### Crystals with the spinel structure: lattice parameter a and net spin moment per atom

This table holds the lattice parameter a and net spin moment per atom of 9 crystals with the spinel structure. The numbers come from PBEsol calculations run in VASP. The mean atomic mass is taken from the formula. It is not a result of the calculations.

```
crystal  mean atomic mass (u)   a (Å)  net moment per atom (μB)
Mn2CoO4                  33.3   8.101                      1.00
ZnNi2O4                  35.3   8.159                      0.28
Mn2FeO4                  32.8   8.332                      0.57
Mn2SiO4                  28.9   8.342                      1.40
GeFe2O4                  35.5   8.342                      1.14
In2NiO4                  50.3   8.900                      0.29
KMo2O4                   42.1   9.197                      0.56
ZnFe2S4                  43.6   9.526                      0.29
Lu2MnS4                  76.2  10.747                      0.71
```

- Compare the mean atomic mass and lattice parameter a columns. Mostly, where the mean atomic mass is higher, the lattice parameter a is larger too.
- Take ZnNi2O4 and Mn2SiO4. The mean atomic mass of ZnNi2O4 is higher (35.3 u vs. 28.9 u), but its lattice parameter a is smaller (8.159 Å vs. 8.342 Å). This goes against the trend.
- Of all crystals in the table, Lu2MnS4 has the largest lattice parameter a (10.747 Å). Mn2CoO4 has the smallest lattice parameter a (8.101 Å).